Crystals of space group R3m: volume per atom and density

We calculate the volume per atom and density of 15 crystals of space group R3m with PBEsol, running VASP 6.6.1, and collect the results in this table.

| crystal | volume per atom (Å³) | density (g/cm³) |
|---|---|---|
| CdSnBiSb | 35.635 | 6.5 |
| Cd4Hg4TeSe4S3 | 27.972 | 6.6 |
| Zn2Pb2As3P | 25.476 | 6.5 |
| Ga4In3As5P2 | 24.244 | 5.2 |
| Ga3In4AsP6 | 23.470 | 4.7 |
| GeSnPbC | 22.093 | 7.7 |
| Al2In3P4N | 21.296 | 4.2 |
| ZrSi3O8 | 19.955 | 2.1 |
| CaHfO2 | 16.957 | 6.1 |
| AlCuNCl | 15.567 | 3.7 |
| CoPt2IrSi8 | 14.865 | 8.1 |
| HfWSiC | 14.000 | 11.9 |
| TaNbCo9Mo | 11.351 | 11.0 |
| TaSi4C5 | 11.118 | 5.3 |
| AlGaO3 | 9.586 | 5.0 |

The volume per atom and the density show no clear relation in this table. Mean atomic mass (u) divided by volume per atom (Å³) gives density in u/Å³, and the factor 1.6605 turns this into g/cm³. The 4 crystals that contain silicon have a mean volume per atom of 14.985 Å³. The others average 21.241 Å³.